For 6 crystals of space group Cm that contain arsenic, the table gives the band gaps as obtained from PBE+D3(BJ) calculations carried out with CP2K. The atomic positions and cell shapes had already been relaxed with r2SCAN before the present calculations. Unlike the other columns, the mean atomic mass needs no calculation. It is fixed by the formula alone.

| crystal | mean atomic mass (u) | band gap (eV) |
|---|---|---|
| GaIn2SbAs2 | 95.16 | 0.00 |
| GaIn2AsP2 | 72.71 | 0.39 |
| AlGa2In3As2P4 | 65.39 | 0.68 |
| Ga3In4AsP6 | 66.37 | 0.72 |
| AlGaInAsP2 | 58.07 | 0.98 |
| Al3Ga2InAs2P4 | 50.75 | 1.50 |

- The mean atomic mass and the band gap run roughly against each other: a higher mean atomic mass usually comes with a smaller band gap.
- An exception is found in Ga3In4AsP6 and AlGa2In3As2P4, where the crystal with the higher mean atomic mass, Ga3In4AsP6 (66.37 u against 65.39 u), has the larger band gap, 0.72 eV against 0.68 eV.
- Averaged over the 3 crystals that contain aluminium, the band gap is 1.05 eV. For the remaining crystals the mean is 0.37 eV.

Band gaps calculated with PBE+D3(BJ) are usually smaller than measured ones.